**Films with (111) faces that contain nickel: mean nearest-neighbour distance, work function and surface energy**

The following table brings together 7 films with (111) faces that contain nickel, with mean nearest-neighbour distance, work function and surface energy for each, as calculated with PBEsol in the program GPAW.

| crystal | crystal structure | film | mean nearest-neighbour distance (Å) | work function (eV) | surface energy (J/m²) |
|---|---|---|---|---|---|
| Fe3Ni(111) | Cu3Au type | 4.0 Å | 2.4692 | 4.97 | 2.52 |
| MnNi3(111) | Cu3Au type | 8.1 Å | 2.4510 | 4.97 | 2.44 |
| Ni(111) | fcc | 4.0 Å | 2.4094 | 5.20 | 2.27 |
| AlNi3(111) | Cu3Au type | 6.1 Å | 2.4555 | 4.93 | 2.19 |
| NiCu2(111) | fluorite | 9.3 Å | 2.3062 | 5.21 | 1.29 |
| NiSi2(111) | fluorite | 9.3 Å | 2.3098 | 4.53 | 1.20 |
| NiAu3(111) | Cu3Au type | 6.9 Å | 2.7418 | 5.33 | 1.14 |

- The work function and the surface energy show no clear connection in this table.
- Ni(111) and NiCu2(111) are almost identical in work function, at 5.20 eV and 5.21 eV, yet their surface energy differs clearly: 2.27 J/m² against 1.29 J/m².
- The surface energy spans a range from 1.14 J/m² for NiAu3(111) up to 2.52 J/m² for Fe3Ni(111).